Maximum zone-centre phonon frequency without LO shift and elastic constant C13 of crystals of space group R3m that contain phosphorus from calculation

The maximum zone-centre phonon frequency without LO shift and elastic constant C13 shown in the table for 12 crystals of space group R3m that contain phosphorus are not measured but computed, using MACE-MPA-0 as implemented in MACE 0.3.16. The mean atomic mass given in the table is not a result of the calculations but follows directly from the chemical formula.

```
crystal      max. phonon at Γ, no LO shift (cm⁻¹)  C13 (GPa)  mean atomic mass (u)
Ga2In2Sb3P                                 296.13      25.05                  95.7
Ga2In3As2P3                                334.62      36.06                  72.7
In5As2P2N                                  510.14      42.52                  80.0
Al3Ga5As4P4                                426.66      44.07                  53.3
Ga5As2P2N                                  533.79      44.71                  57.4
Al2Ga3SbP4                                 428.15      47.48                  50.9
Al5Sb2P3                                   425.89      49.49                  47.1
Al4GaAs4P                                  409.14      50.18                  50.8
Al5As2P2N                                  671.00      65.36                  36.1
GaB6P7                                     611.36      73.07                  25.1
B5P4N                                      810.29      82.49                  19.2
B5As2P2N                                   855.46     105.86                  28.0
```

Of all the crystals in the table, B5As2P2N has the highest elastic constant C13, at 105.86 GPa, whereas Ga2In2Sb3P has the lowest elastic constant C13, at 25.05 GPa. On the whole, the mean atomic mass and the elastic constant C13 move in opposite directions: where the mean atomic mass is higher, the elastic constant C13 is mostly lower, with some exceptions. A counterexample is provided by In5As2P2N, whose mean atomic mass of 80.0 u is higher than the 72.7 u of Ga2In3As2P3, while its elastic constant C13 (42.52 GPa) is nevertheless higher than the 36.06 GPa of Ga2In3As2P3. Among the crystals in the table, 3 contain boron. Their mean elastic constant C13 is 87.14 GPa, whereas the mean for the others is 44.99 GPa.